### The bulk modulus and volume per atom of crystals of space group Pm-3m

We calculated the bulk modulus and volume per atom of 17 crystals of space group Pm-3m with PBEsol, using VASP 6.6.1, and collect the results here.

| crystal | bulk modulus (GPa) | volume per atom (Å³) |
|---|---|---|
| Na4HI3 | 17.0 | 30.4 |
| La4SbP3 | 70.8 | 28.5 |
| Na4IBr3 | 20.3 | 27.8 |
| Pb4SeS3 | 57.9 | 26.5 |
| Te3Se5 | 70.9 | 25.2 |
| Ca4TeS3 | 53.6 | 24.8 |
| RbAg3Cl4 | 39.2 | 23.4 |
| TeSe7 | 77.6 | 22.9 |
| Ca3MgS4 | 64.5 | 21.3 |
| Mg3PbS4 | 69.7 | 20.0 |
| Cd4N | 73.8 | 19.4 |
| Sr3CdO4 | 100.6 | 15.9 |
| Ca3ZnO4 | 125.0 | 12.7 |
| HfIn3N4 | 182.0 | 12.6 |
| Zr3TaC4 | 263.1 | 12.2 |
| ZrHf3N4 | 287.5 | 11.4 |
| Ta3WC4 | 357.3 | 10.8 |

Of all the crystals listed, Na4HI3 has the largest volume per atom (30.4 Å³) and Ta3WC4 the smallest (10.8 Å³). On the whole, a larger volume per atom goes with a lower bulk modulus, but not in every case. One exception is La4SbP3, with a volume per atom of 28.5 Å³ and a bulk modulus of 70.8 GPa, compared with RbAg3Cl4, with a volume per atom of 23.4 Å³ and a bulk modulus of 39.2 GPa. Its volume per atom is larger, but its bulk modulus is higher. The 3 crystals that contain nitrogen have a mean volume per atom of 14.5 Å³, and the others one of 21.6 Å³.